For 6 point defects in crystals that contain molybdenum, we calculated the maximum atomic spin moment and density of states near the Fermi level. The calculations used LDA and were carried out in CP2K. The crystal structures were relaxed beforehand with PBE+D3(BJ).

```
crystal    crystal structure                              defect  max. spin moment of an atom (μB)  DOS within 0.4 eV of the Fermi level (states/eV per atom)
VMoSe2S2               P-6m2    H interstitial, cell of 25 atoms                               0.0                                                       0.33
VMoSeS3                 P3m1        Se vacancy, cell of 23 atoms                               0.0                                                       0.49
VMoS4                  P-6m2  Mo-on-V antisite, cell of 24 atoms                               0.1                                                       0.33
VMoTe2S2                P3m1    H interstitial, cell of 25 atoms                               0.6                                                       0.30
VMo3Te2S6               P3m1          Br-doped, cell of 36 atoms                               0.8                                                       0.39
VMoSe4                 P-6m2          Cr-doped, cell of 24 atoms                               0.9                                                       0.35
```

At the top of the density of states near the Fermi level scale sits the Se vacancy in VMoSeS3, with 0.49 states/eV per atom. At the bottom sits the H interstitial in VMoTe2S2, with 0.30 states/eV per atom. The density of states near the Fermi level and the maximum atomic spin moment do not follow each other in any obvious way.